The table lists the mean nearest-neighbour distance, density and formation energy of 10 crystals that contain bismuth, calculated with r2SCAN in VASP. These calculations say nothing about whether each crystal can be made, and some of the crystals exist only on paper.

| crystal | mean nearest-neighbour distance (Å) | density (g/cm³) | formation energy (eV/atom) |
|---|---|---|---|
| ZnBi2 (I4/mmm) | 3.03 | 9.614 | 0.22 |
| SrPt2BiP (I4mm) | 2.67 | 10.714 | -0.66 |
| InCu4Bi (P-6m2) | 2.55 | 9.598 | 0.27 |
| Na2SnBiAsS6 (P3) | 2.52 | 4.044 | -0.66 |
| Zr4GeBi7 (Pm) | 3.02 | 10.176 | -0.35 |
| Cd3BiSbAs2 (P-6m2) | 2.71 | 5.696 | 0.14 |
| In2Ni6BiSb (Pmm2) | 2.50 | 9.579 | -0.02 |
| K5Sr2Bi3 (I4/mmm) | 3.60 | 3.777 | -0.71 |
| SiBi7 (Pm-3m) | 3.19 | 9.520 | 0.26 |
| Ag3Bi (Pmm2) | 2.94 | 10.595 | 0.13 |

In this table, the density and the formation energy show no clear relation to each other. The highest formation energy in the table belongs to InCu4Bi (0.27 eV/atom), the lowest to K5Sr2Bi3 (-0.71 eV/atom).